We calculated the minimum direct gap, mean nearest-neighbour distance and density of 10 crystals that contain silicon with revTPSS. The runs were done in VASP. The table shows the results.

```
crystal,structure,minimum direct gap (eV),mean nearest-neighbour distance (Å),density (g/cm³)
SiO2,P4_12_12,5.9,1.62,2.16
HfSiO4,P6_3mc,5.2,1.68,3.22
Mg2SiO4,spinel,5.0,1.79,3.51
Si3N4,Fd-3m,3.4,1.81,4.00
SiC7,P-43m,2.8,1.63,3.39
HfSiO4,Cmmm,1.9,1.85,7.33
HfSiO4,R-3m,1.7,1.95,8.02
SiGe,P6_3mc,0.7,2.40,3.89
Ru4Si3Ge,R3,0.3,2.40,8.84
Si3Ge4Sn,P-43m,0.2,2.45,4.42
```

The density is highest for Ru4Si3Ge (8.84 g/cm³) and lowest for SiO2 (2.16 g/cm³). Crystals with a higher density mostly have a larger mean nearest-neighbour distance. The tendency does not hold for HfSiO4 (Cmmm) and SiGe. The density of HfSiO4 (Cmmm) is higher (7.33 g/cm³, against 3.89 g/cm³ for SiGe). Its mean nearest-neighbour distance is smaller (1.85 Å, against 2.40 Å).